All values in the table below are results of calculations with PBE in VASP. They give the in-plane Young's modulus and mean nearest-neighbour distance of 19 sheets that contain tellurium.

\begin{tabular}{lrr}
\hline
crystal & in-plane Young's modulus (N/m) & mean nearest-neighbour distance (Å) \\
\hline
SnSb2Te4 & 72.09 & 3.088 \\
NbTeS & 78.03 & 2.591 \\
W2TeSe3 & 106.78 & 2.580 \\
Sc2Te2Se & 69.85 & 2.845 \\
SnBiSbTe4 & 71.21 & 3.106 \\
SbAsTeSe2 & 56.65 & 2.828 \\
WTeS & 111.99 & 2.538 \\
V2TeSe3 & 69.24 & 2.536 \\
InBiTe2S & 38.01 & 2.899 \\
GeSnTeSe & 26.66 & 2.719 \\
GeBi2Te2Se2 & 70.56 & 2.926 \\
ScBiTe2S & 63.40 & 2.854 \\
BiAsTe2S & 61.60 & 2.848 \\
TiTe2 & 40.68 & 2.780 \\
GeBi2Te4 & 74.41 & 3.041 \\
Y2Te3 & 54.00 & 3.035 \\
As2Te3 & 35.15 & 2.735 \\
TaTe2 & 51.66 & 2.809 \\
ReTeS & 78.74 & 2.515 \\
\hline
\end{tabular}

Of all crystals listed, WTeS has the highest in-plane Young's modulus (111.99 N/m) and GeSnTeSe the lowest (26.66 N/m). The mean nearest-neighbour distance gives no reliable indication of the in-plane Young's modulus in this set. For WTeS and V2TeSe3, nearly equal values of mean nearest-neighbour distance (2.538 Å, 2.536 Å) are accompanied by clearly different values of in-plane Young's modulus (111.99 N/m, 69.24 N/m).